Here are 8 crystals of two elements with their band gaps. These values come from HSE06 calculations run in VASP 6.6.1. Before these calculations, the structures had been relaxed with a different method, LDA. Only the mean atomic mass is not a result of the calculations, since it is just the formula weight divided by the number of atoms.

| crystal | structure | band gap (eV) | mean atomic mass (u) |
|---|---|---|---|
| B4C | R-3m | 2.5 | 11.05 |
| GeO2 | P4_12_12 | 5.5 | 34.88 |
| Si5Ge | C2/m | 0.9 | 35.51 |
| Ag2O3 | Pn-3m | 0.0 | 52.75 |
| PdP2 | C2/c | 0.9 | 56.12 |
| SiSn | Pmma | 0.2 | 73.40 |
| Rb2Te | P6_3/mmc | 2.5 | 99.51 |
| PbTe | rock salt | 1.0 | 167.40 |

Of all the entries, Ag2O3 has the smallest band gap (0.0 eV), while GeO2 has the largest (5.5 eV). There is no clear trend linking band gap and mean atomic mass among the entries here.